## Calculated Fermi velocities of crystals of two elements

Using r2SCAN in VASP 6.6.1, we calculated the Fermi velocities of 19 crystals of two elements, and the results are collected in the table below. Before any of these values were calculated, the structures were relaxed using PBEsol. The figure for mean atomic mass is no product of the calculations: the formula fixes it.

| crystal | mean atomic mass (u) | mean Fermi velocity (×10⁵ m/s) |
|---|---|---|
| CuBi (R-3m) | 136 | 12.46 |
| Hf2Zn (I4/mmm) | 141 | 4.43 |
| CaSe3 (Pmm2) | 69 | 14.20 |
| Al3Ni (R-3m) | 35 | 7.34 |
| YAu2 (I4/mmm) | 161 | 6.76 |
| FeCo (WC type) | 57 | 2.63 |
| HfCo (CsCl type) | 119 | 5.81 |
| NbAs2 (I4/mmm) | 81 | 8.52 |
| TiS (P4/nmm) | 40 | 3.88 |
| TaC (rock salt) | 96 | 10.12 |
| IrRu (P-3m1) | 147 | 5.61 |
| Ti2Cd (I4/mmm) | 69 | 3.07 |
| CuPt (WC type) | 129 | 8.02 |
| TaMo2 (I4/mmm) | 124 | 8.49 |
| CuRu (R-3m) | 82 | 4.16 |
| Ag3Sb (P-6m2) | 111 | 10.44 |
| GaSb (R-3m) | 96 | 13.59 |
| LuSe (zinc blende) | 127 | 6.44 |
| NaCd (Pmmn) | 68 | 9.65 |

No crystal in the table has a Fermi velocity above that of CaSe3, which comes to 14.20 ×10⁵ m/s, and none falls below that of FeCo, at 2.63 ×10⁵ m/s. In this table, the Fermi velocity does not rise or fall in any consistent way with the mean atomic mass. Although Ti2Cd and NaCd barely differ in mean atomic mass (69 u and 68 u), their Fermi velocity is clearly different (3.07 ×10⁵ m/s and 9.65 ×10⁵ m/s).